## Crystals of space group P3m1: minimum direct gaps

For 20 crystals of space group P3m1, the table gives the minimum direct gaps obtained from G0W0@LDA calculations in ABINIT 10.8.3. Relaxation of the crystal structures had been done beforehand with PBE. From the formula alone follows the mean atomic mass, which is therefore not a calculated quantity.

| crystal | mean atomic mass (u) | minimum direct gap (eV) |
|---|---|---|
| AlBN2 | 16.45 | 6.55 |
| YScO3 | 36.37 | 5.99 |
| ScAlN2 | 24.99 | 4.46 |
| SiC2 | 17.37 | 3.93 |
| Mg2SeS | 39.91 | 3.92 |
| ScBN2 | 20.95 | 3.11 |
| LiCuCl2 | 35.35 | 3.10 |
| MgSiN2 | 20.10 | 2.88 |
| CdZnS2 | 60.48 | 2.33 |
| Al2InP3 | 43.62 | 2.30 |
| Zn2SeS | 60.45 | 2.12 |
| InAlN2 | 42.45 | 1.86 |
| Zn3Se2S | 64.36 | 1.81 |
| Si5Ge | 35.51 | 1.81 |
| ZnCdTe2 | 108.25 | 1.19 |
| GaAlAs2 | 61.64 | 1.03 |
| Cd3Se2S | 87.87 | 1.00 |
| Al2InAs3 | 65.59 | 0.92 |
| SiGe2 | 57.78 | 0.89 |
| Al2InSb3 | 89.01 | 0.79 |

Crystals with a larger minimum direct gap mostly have a lower mean atomic mass. Compare YScO3 and MgSiN2. Although the minimum direct gap of YScO3 is larger (5.99 eV against 2.88 eV), its mean atomic mass (36.37 u) is higher than the 20.10 u of MgSiN2. For Al2InP3 2.30 eV, Al2InAs3 0.92 eV, Al2InSb3 0.79 eV, which differ only in one element taken further down its group, the minimum direct gap goes down at each step.